The table below lists the entropy at 298 K, Grüneisen parameter, transverse speed of sound and minimum optical phonon frequency of 9 crystals of space group Pm-3n, calculated with PET-OMAD-S in UPET.

| crystal | entropy at 298 K (J/(K·mol of atoms)) | Grüneisen parameter at 300 K | transverse speed of sound (km/s) | min. optical phonon at Γ (cm⁻¹) |
|---|---|---|---|---|
| Ta3Au | 42.0 | 2.0 | 1.957 | 71.5 |
| V3Sb | 26.6 | 1.8 | 3.275 | 115.3 |
| GaMo3 | 28.3 | 1.7 | 3.492 | 146.0 |
| Zr3Sn | 40.2 | 1.7 | 2.072 | 81.4 |
| V3Si | 23.5 | 1.6 | 3.788 | 188.2 |
| Zr3Au | 39.2 | 1.6 | 2.500 | 89.4 |
| Cr3Si | 19.6 | 1.6 | 4.776 | 216.0 |
| Hf3Ge | 42.7 | 1.5 | 1.972 | 68.3 |
| Nb3Os | 33.6 | 1.3 | 2.814 | 123.6 |

The minimum optical phonon frequency is highest for Cr3Si and lowest for Hf3Ge, at 216.0 cm⁻¹ and 68.3 cm⁻¹ respectively. A higher transverse speed of sound mostly goes with a higher minimum optical phonon frequency in this table. Compare V3Sb and Nb3Os: the transverse speed of sound is 3.275 km/s for V3Sb and 2.814 km/s for Nb3Os, so V3Sb has the higher transverse speed of sound. Its minimum optical phonon frequency, however, is lower: 115.3 cm⁻¹ against 123.6 cm⁻¹.